Using r2SCAN+rVV10 in VASP 6.6.1, we obtained the Fermi velocity and density of states near the Fermi level of 11 crystals of space group Cmmm. The table shows them. Before these calculations, all structures had been relaxed with PBE. The column for mean atomic mass is derived from the formula rather than calculated.

```
crystal  mean Fermi velocity (×10⁵ m/s)  mean atomic mass (u)  DOS within 0.2 eV of the Fermi level (states/eV per atom)
ZrTiGe2                            3.74                  71.1                                                      0.405
HfTiGe2                            4.24                  92.9                                                      0.416
TiNbGe2                            4.47                  71.5                                                      0.463
TiTaSi2                            5.07                  71.2                                                      0.474
HfTiSi2                            4.24                  70.6                                                      0.497
WMo                                8.12                 139.9                                                      0.501
ZrTiSi2                            4.00                  48.8                                                      0.517
TiVSi2                             3.75                  38.7                                                      0.590
TiVGe2                             3.42                  61.0                                                      0.643
CoNi2Cu                            3.43                  60.0                                                      0.820
V3Ga                               2.99                  55.6                                                      1.013
```

Crystals with a higher mean atomic mass tend to have a higher Fermi velocity. Compare TiVGe2 with ZrTiSi2. The mean atomic mass of TiVGe2 is higher, at 61.0 u against 48.8 u. But its Fermi velocity is lower, at 3.42 ×10⁵ m/s against 4.00 ×10⁵ m/s. HfTiGe2 and TiTaSi2 also break the trend. HfTiGe2 has the higher mean atomic mass (92.9 u vs. 71.2 u), yet its Fermi velocity is lower than that of TiTaSi2 (4.24 ×10⁵ m/s vs. 5.07 ×10⁵ m/s). For the 3 crystals that contain vanadium, the Fermi velocity averages 3.39 ×10⁵ m/s. The remaining crystals average 4.66 ×10⁵ m/s. The highest Fermi velocity in the table belongs to WMo (8.12 ×10⁵ m/s). The lowest Fermi velocity belongs to V3Ga (2.99 ×10⁵ m/s).